## Crystals of space group I4/mmm that contain sulfur compared by formation energy and density

For 11 crystals of space group I4/mmm that contain sulfur, the formation energy and density were calculated with PBEsol, using VASP 6.6.1, and the results are collected in the following table. The mean atomic mass given in the table is not a result of the calculations but follows directly from the formula.

| crystal | mean atomic mass (u) | formation energy (eV/atom) | density (g/cm³) |
|---|---|---|---|
| Pb3Se2S | 135.27 | -0.536 | 8.162 |
| Lu2CuS4 | 77.39 | -1.245 | 6.843 |
| Cd4PbS5 | 81.71 | -0.508 | 6.473 |
| Sn3Se2S | 91.02 | -0.442 | 5.918 |
| Ge5Te3S2 | 81.01 | -0.098 | 5.772 |
| Zn2Cd3S5 | 62.83 | -0.495 | 5.686 |
| Nd2CuS4 | 68.61 | -1.461 | 5.664 |
| Ge3Se2S | 67.98 | -0.240 | 5.448 |
| ZnSn4S5 | 70.05 | -0.445 | 5.051 |
| ScCu2PS2 | 44.52 | -0.536 | 4.152 |
| Mg4CuS5 | 32.11 | -1.173 | 3.193 |

In general, the density increases with the mean atomic mass, although the correspondence is not strict. ZnSn4S5 departs from this trend. Its mean atomic mass is higher than that of Zn2Cd3S5 (70.05 u against 62.83 u), yet its density is lower (5.051 g/cm³ against 5.686 g/cm³).

Although the atoms of ZnSn4S5 are heavier, it is the less dense of the two, because they occupy more room: 23.0 Å³ per atom against 18.3 Å³ for Zn2Cd3S5. Since density is the mean atomic mass divided by the volume per atom, this accounts for the difference entirely. A similar exception is presented by Sn3Se2S and Lu2CuS4. Of the two, Sn3Se2S has the higher mean atomic mass (91.02 u and 77.39 u, respectively), while its density of 5.918 g/cm³ is nonetheless lower than the value of 6.843 g/cm³ obtained for Lu2CuS4. Density is the mean atomic mass divided by the volume per atom. For Sn3Se2S, the volume per atom is 25.5 Å³, against 18.8 Å³ for Lu2CuS4, and this larger volume more than offsets its heavier atoms. That is why Sn3Se2S is the less dense crystal. Of the crystals in the table, 3 contain selenium. Their mean density is 6.509 g/cm³, while that of the remaining crystals is 5.354 g/cm³. A regular increase in the density is seen when a single element is replaced by heavier members of its group: Ge3Se2S 5.448 g/cm³, Sn3Se2S 5.918 g/cm³, Pb3Se2S 8.162 g/cm³.